In the table below are the band gaps of 20 crystals that contain oxygen. These values were not taken from elsewhere but calculated by us with rev-vdW-DF2 in VASP. All calculations start from structures that had previously been relaxed with PBEsol. No calculation stands behind the mean atomic mass, which we obtained from the formula of each crystal.

```
crystal,structure,band gap (eV),mean atomic mass (u)
MgSiO3,R-3,6.0,20.08
Sr2TiNbO6,P4/mmm,0.0,41.20
HfTiO4,P2_12_12,2.7,48.39
MgPt3O6,Cmmm,0.3,70.55
HfSiO,P4/nmm,0.0,74.19
Bi2SeO2,I4/mmm,0.5,105.79
TiNbO4,Cmmm,0.0,34.13
Ta3NbO10,Amm2,2.7,56.84
SrCaTa2O6,Amm2,0.0,58.56
VPb2BiO6,P4/mmm,0.0,77.03
HfSiO4,I4_1/a,4.9,45.10
Zn6CuO7,R3m,0.0,40.56
ZnGeO2,P3m1,0.2,42.50
NaVCuO4,Cmcm,0.0,28.78
ZrHfO4,I4_1/a,4.3,55.62
Nb4Ag2O11,C2/m,1.6,44.90
SrCaRu2O6,Amm2,0.0,42.58
SnSiO3,R-3,1.7,38.96
TeO3,Pnma,1.3,43.90
WO3,Pnma,0.6,57.96
```

Knowing the mean atomic mass of a crystal in this table tells us little about its band gap. HfSiO4 and Nb4Ag2O11 have almost the same mean atomic mass (45.10 u and 44.90 u), yet their band gap differs clearly, at 4.9 eV and 1.6 eV. The mean band gap of the 4 crystals that contain silicon is 3.1 eV. The crystals that remain have a mean band gap of 0.9 eV.